## Crystals of space group I-4 that contain sulfur: band gaps

The following table holds calculated values. It gives the band gaps for 11 crystals of space group I-4 that contain sulfur. The calculations used PBE0@PBE in GPAW. Before these calculations, the structures were relaxed with another method. That method was PBEsol. Mean atomic mass comes directly from the formula. The calculations do not produce it.

| crystal | band gap (eV) | mean atomic mass (u) |
|---|---|---|
| BPS4 | 4.0 | 28 |
| LiZnPS4 | 4.6 | 33 |
| Li2AlInS4 | 4.7 | 35 |
| MgZn4S5 | 4.3 | 45 |
| SiSnS4 | 3.9 | 46 |
| GeSnS4 | 3.7 | 53 |
| MgAg2GeS4 | 3.0 | 55 |
| ZrSnS4 | 3.2 | 56 |
| ZnAg2GeS4 | 2.7 | 60 |
| CdGePbS4 | 3.5 | 74 |
| SnPbS4 | 2.4 | 76 |

The largest band gap belongs to Li2AlInS4. The smallest band gap belongs to SnPbS4. Where the mean atomic mass is higher, the band gap is usually smaller. Compare Li2AlInS4 with BPS4. The mean atomic mass is higher for Li2AlInS4 (35 u against 28 u). The band gap is larger for Li2AlInS4 (4.7 eV against 4.0 eV). This runs against the tendency.